**Formation energy and density of states near the Fermi level across crystals that contain platinum**

The table collects LDA results from Quantum ESPRESSO for the formation energy and density of states near the Fermi level of 7 crystals that contain platinum. Only the mean atomic mass derives from the formula itself, not from the calculations.

| crystal | formation energy (eV/atom) | DOS within 0.2 eV of the Fermi level (states/eV per atom) | mean atomic mass (u) |
|---|---|---|---|
| Ni2AuPtSi2 (P3m1) | −0.3659 | 0.36 | 94.3 |
| Ta2PtW (P4/mmm) | −0.2868 | 0.79 | 185.2 |
| Ti4ZnPt (C2/m) | −0.4517 | 0.87 | 75.3 |
| Pt3Se4S2 (Cm) | −0.4557 | 0.19 | 107.2 |
| AlPt (P2_13) | −1.0700 | 0.16 | 111.0 |
| Al4Pt (Ccce) | −0.3934 | 0.32 | 60.6 |
| Al3Pt5 (Cmmm) | −0.9277 | 0.30 | 132.0 |

The highest density of states near the Fermi level belongs to Ti4ZnPt, with 0.87 states/eV per atom. At the other end, the density of states near the Fermi level of AlPt is lowest, with 0.16 states/eV per atom. The density of states near the Fermi level and the formation energy follow a common tendency, with a higher density of states near the Fermi level generally going with a higher formation energy.

Compared with Ni2AuPtSi2, Ti4ZnPt has a higher density of states near the Fermi level (0.87 states/eV per atom against 0.36 states/eV per atom) but a lower formation energy (−0.4517 eV/atom against −0.3659 eV/atom), contrary to the trend. Separating the 3 crystals that contain aluminium from the rest gives mean values of density of states near the Fermi level of 0.26 states/eV per atom and 0.55 states/eV per atom, respectively.